# Density of states near the Fermi level, longitudinal speed of sound, transverse speed of sound and Poisson's ratio of crystals of two elements, calculated values

I computed the density of states near the Fermi level, longitudinal speed of sound, transverse speed of sound and Poisson's ratio for 15 crystals of two elements with PBEsol, using VASP, and collect the results in the following table.

```
crystal   structure  DOS within 0.2 eV of the Fermi level (states/eV per atom)  longitudinal speed of sound (km/s)  transverse speed of sound (km/s)  Poisson's ratio
Si7C           P3m1                                                        0.1                                 8.5                               4.9             0.26
SiC       NiAs type                                                        0.1                                11.1                               6.6             0.22
VB        rock salt                                                        0.3                                 9.2                               5.3             0.25
Ni3S2           R32                                                        0.4                                 6.1                               3.2             0.32
Mg3In    Cu3Au type                                                        0.4                                 4.5                               2.4             0.29
NaPb3    Cu3Au type                                                        0.5                                 2.5                               1.2             0.35
MoAs      NiAs type                                                        0.5                                 6.3                               3.6             0.26
ScSi           Cmcm                                                        0.5                                 7.8                               4.6             0.22
ThC       rock salt                                                        0.5                                 4.7                               2.6             0.27
NbSi           Cmcm                                                        0.6                                 7.1                               3.9             0.28
Ni3Sn    Cu3Au type                                                        0.7                                 5.6                               3.0             0.30
HfPt      CsCl type                                                        0.8                                 3.7                               1.4             0.42
IrRu3    Cu3Au type                                                        0.9                                 6.7                               4.0             0.23
YZn            R-3m                                                        1.2                                 4.0                               2.1             0.31
CuRu3    Cu3Au type                                                        1.5                                 6.1                               3.1             0.32
```

I find the highest longitudinal speed of sound for SiC (11.1 km/s) and the lowest for NaPb3 (2.5 km/s). Crystals with a higher longitudinal speed of sound mostly have a higher transverse speed of sound as well. I note an exception in NbSi and IrRu3: NbSi has the higher longitudinal speed of sound (7.1 km/s, against 6.7 km/s for IrRu3), while its transverse speed of sound of 3.9 km/s is lower than the 4.0 km/s of IrRu3. Averaged over the 4 crystals that contain silicon, the longitudinal speed of sound is 8.6 km/s. The remaining crystals average 5.4 km/s.